## Results for crystals that contain tantalum: volume per atom, density and Fermi velocity

Calculations with RPBE in VASP yield the volume per atom, density and Fermi velocity of 8 crystals that contain tantalum, which the table collects. The mean atomic mass is not a result of the calculations but follows directly from the formula.

| crystal | structure | volume per atom (Å³) | mean atomic mass (u) | density (g/cm³) | mean Fermi velocity (×10⁵ m/s) |
|---|---|---|---|---|---|
| TaW3 | Fm-3m | 16.619 | 183.1 | 18.3 | 7.01 |
| TaCo2Ag | Heusler | 14.041 | 101.7 | 12.0 | 3.18 |
| TaNbC2 | P-6m2 | 11.370 | 74.5 | 10.9 | 4.36 |
| TaCrN2 | Pmm2 | 9.811 | 65.2 | 11.0 | 2.46 |
| TaAgIr2 | Heusler | 16.241 | 168.3 | 17.2 | 4.15 |
| TaWC | P3m1 | 13.393 | 125.6 | 15.6 | 6.50 |
| TaNbC | P3m1 | 14.336 | 95.3 | 11.0 | 3.44 |
| TiTaC | P3m1 | 13.773 | 80.3 | 9.7 | 2.60 |

Of the crystals in the table, TaW3 has the highest Fermi velocity, 7.01 ×10⁵ m/s, and TaCrN2 the lowest Fermi velocity, 2.46 ×10⁵ m/s. In most cases, where the Fermi velocity is higher, the mean atomic mass is higher too. TaNbC2 and TaCo2Ag go against this tendency: TaNbC2 has the higher Fermi velocity of the two (4.36 ×10⁵ m/s against 3.18 ×10⁵ m/s), yet its mean atomic mass, 74.5 u, is lower than that of TaCo2Ag, 101.7 u. Measured volumes are generally a little smaller than those from RPBE, so densities from RPBE are slightly too low.